Listed are 8 point defects in crystals that contain indium together with their maximum shift of a host atom, defect formation energy and outward shift of the neighbours. The values were calculated in VASP with r2SCAN.

```
crystal,crystal structure,defect,max. shift of a host atom (Å),defect formation energy (eV),mean outward shift of neighbours (Å)
Al2Ga4InN7,R3m,"Ga-on-Al antisite (site 1 of 2), cell of 42 atoms",0.057,1.882,0.054
Al2GaInP4,R3m,"Al vacancy (site 2 of 2), cell of 31 atoms",0.067,5.182,0.041
InCuO2,R-3m,"Cu-on-In antisite, cell of 28 atoms",0.097,3.096,-0.083
Al2GaIn3As6,P3m1,"Ga-on-As antisite (site 2 of 6), cell of 36 atoms",0.166,2.282,0.001
MgZrInC,P-6m2,"Zr vacancy, cell of 31 atoms",0.197,5.720,0.130
AlIn2N3,P3m1,"In vacancy (site 1 of 2), cell of 23 atoms",0.299,6.340,0.163
YInO3,R32,"In vacancy, cell of 29 atoms",0.410,9.387,0.320
Al3InO6,R3,"O vacancy (4-fold site), cell of 39 atoms",0.515,5.230,-0.053
```

Of all entries, the defect formation energy is highest for the In vacancy in YInO3 and lowest for the Ga-on-Al antisite in Al2Ga4InN7, the values being 9.387 eV and 1.882 eV respectively. Crystals with a higher defect formation energy tend, on the whole, to have a larger maximum shift of a host atom as well.

The Al vacancy in Al2GaInP4 and the Ga-on-As antisite in Al2GaIn3As6 illustrate that the relation is not strict: the Al vacancy in Al2GaInP4 has the higher defect formation energy of the two (5.182 eV against 2.282 eV), yet the smaller maximum shift of a host atom (0.067 Å against 0.166 Å). A similar defect formation energy does not imply a similar maximum shift of a host atom: the Al vacancy in Al2GaInP4 and the O vacancy in Al3InO6, at 5.182 eV and 5.230 eV, have maximum shift of a host atom values of 0.067 Å and 0.515 Å. For the subset of 3 crystals that contain gallium, the average defect formation energy amounts to 3.115 eV, whereas the other crystals give an average of 5.955 eV. Only neutral defects are treated, and the energies assume that atoms are exchanged with the pure elements.